Calculated Young's modulus, elastic constant C12 and lattice parameter c of crystals of space group R-3m that contain nitrogen

Below are 6 crystals of space group R-3m that contain nitrogen, each with its Young's modulus, elastic constant C12 and lattice parameter c as calculated with LDA in SIESTA.

```
crystal,Young's modulus (GPa),C12 (GPa),c (Å)
CaCN2,37,45,14.703
In2CN,207,108,16.604
BaZrN2,249,83,18.675
ZrPbN2,266,88,17.997
Sc2CN,268,145,16.082
YAlN2,273,140,15.225
```

Where the Young's modulus is higher, the elastic constant C12 is mostly higher too. Counter to this tendency, the elastic constant C12 of BaZrN2 (83 GPa) is lower than that of In2CN (108 GPa), even though the Young's modulus of BaZrN2 is higher (249 GPa vs 207 GPa).

ZrPbN2 and Sc2CN have nearly the same Young's modulus (266 GPa and 268 GPa) but clearly different values of the elastic constant C12 (88 GPa and 145 GPa). The elastic constant C12 ranges from 45 GPa for CaCN2 to 145 GPa for Sc2CN.